The table lists the mean nearest-neighbour distance and density of 17 crystals of space group C2/m that contain molybdenum, calculated with EAM in LAMMPS. Mean atomic mass is determined by the formula and was not computed.

```
crystal    mean nearest-neighbour distance (Å)  density (g/cm³)  mean atomic mass (u)
Ti3Mo4                                   2.749              7.6                 75.34
Ti3Mo5                                   2.728              8.0                 77.92
Ti2Mo5                                   2.732              8.5                 82.21
Zr4Fe3Mo5                                2.700              8.5                 84.35
Ag3Mo5                                   2.743             10.0                100.42
AgMo7                                    2.721             10.1                 97.44
WMo6                                     2.728             11.5                108.51
W2Mo5                                    2.728             12.7                121.06
WMo2                                     2.730             13.2                125.25
W3Mo5                                    2.734             13.6                128.91
W2Mo3                                    2.733             13.8                131.11
Ta2W2Mo3                                 2.744             14.8                145.35
W4Mo3                                    2.733             15.3                146.17
W2Mo                                     2.739             16.2                154.54
W5Mo                                     2.739             17.7                169.19
W7Mo                                     2.737             18.1                172.85
Pt6WMo2                                  2.748             18.3                171.80
```

Among the listed crystals, density is highest for Pt6WMo2 (18.3 g/cm³) and lowest for Ti3Mo4 (7.6 g/cm³). Crystals with a higher density tend to have a higher mean atomic mass. Compared with Ag3Mo5, AgMo7 has a higher density (10.1 g/cm³ against 10.0 g/cm³), while its mean atomic mass is lower (97.44 u against 100.42 u). The relation used is density = 1.6605 × mean atomic mass / volume per atom, with mass in u, volume in Å³ and density in g/cm³. The density averages 15.0 g/cm³ over the 11 entries that contain tungsten and 8.8 g/cm³ over all other entries.